Survey of density and transverse speed of sound in crystals that contain silicon

Using UPET with PET-MAD-S 1.6, we computed the density and transverse speed of sound for a set of 13 crystals that contain silicon, listed in the table that follows.

| crystal | structure | density (g/cm³) | transverse speed of sound (km/s) |
|---|---|---|---|
| Si7Ge3 | R3m | 3.297 | 3.92 |
| Si4GeSn | C222 | 3.684 | 3.46 |
| Si4GeC5 | I-4 | 3.818 | 6.69 |
| SiC | NiAs type | 3.998 | 6.92 |
| Si3GeSn2 | Imm2 | 4.338 | 2.89 |
| Be2SiSnAs4 | I-4 | 4.689 | 3.23 |
| Be2SiSnSb4 | I-4 | 5.162 | 2.60 |
| Zr10AlGaSi6 | P-31m | 5.865 | 3.59 |
| Si5Pb3 | Cm | 6.116 | 1.60 |
| Zr5SiN6 | C2/m | 6.862 | 4.40 |
| ZrTiTa2Si3Ge | Pm | 8.260 | 3.05 |
| W2SiGeO8 | C2/m | 8.471 | 4.37 |
| TiW2MoSi5 | Cm | 8.678 | 3.81 |

The highest density belongs to TiW2MoSi5 and the lowest density to Si7Ge3, with 8.678 g/cm³ and 3.297 g/cm³ respectively. Sorting by transverse speed of sound leaves the density without a clear pattern. For the 3 entries that contain zirconium, the mean density comes to 6.996 g/cm³, while the remaining crystals average 5.225 g/cm³.